This table collects calculated band gaps for 10 crystals that contain bismuth. The calculations were carried out in GPAW 26.7.0 with PBE. Prior to the calculations reported here, each structure was relaxed with PBEsol. It should be said that the mean atomic mass is taken from the formula and is not an output of the calculations. These results do not show whether all of the crystals can be made in practice, and some of them have only been proposed on paper.

| crystal | structure | mean atomic mass (u) | band gap (eV) |
|---|---|---|---|
| YV2BiO8 | I-4m2 | 44 | 2.64 |
| Li2BiSbO6 | R3 | 44 | 1.84 |
| Bi2SO2 | I4/mmm | 96 | 0.81 |
| NaLiBi2O6 | R3 | 54 | 0.72 |
| SrMg2Bi2 | P-3m1 | 111 | 0.65 |
| SrHfBi2Sb4 | P4/mmm | 146 | 0.00 |
| TiAlBi2O6 | Amm2 | 59 | 0.00 |
| In2Co3Pd3Bi2 | Pmm2 | 114 | 0.00 |
| PbBi | P4/mmm | 208 | 0.00 |
| FeBiI | Pmn2_1 | 131 | 0.00 |

Broadly speaking, the band gap falls as the mean atomic mass rises, though there are some exceptions. SrMg2Bi2 goes against this. Its mean atomic mass is higher than that of TiAlBi2O6 (111 u against 59 u), yet its band gap is larger (0.65 eV against 0.00 eV). For the 5 crystals that contain oxygen, the average band gap comes to 1.20 eV, against 0.13 eV for the remaining crystals.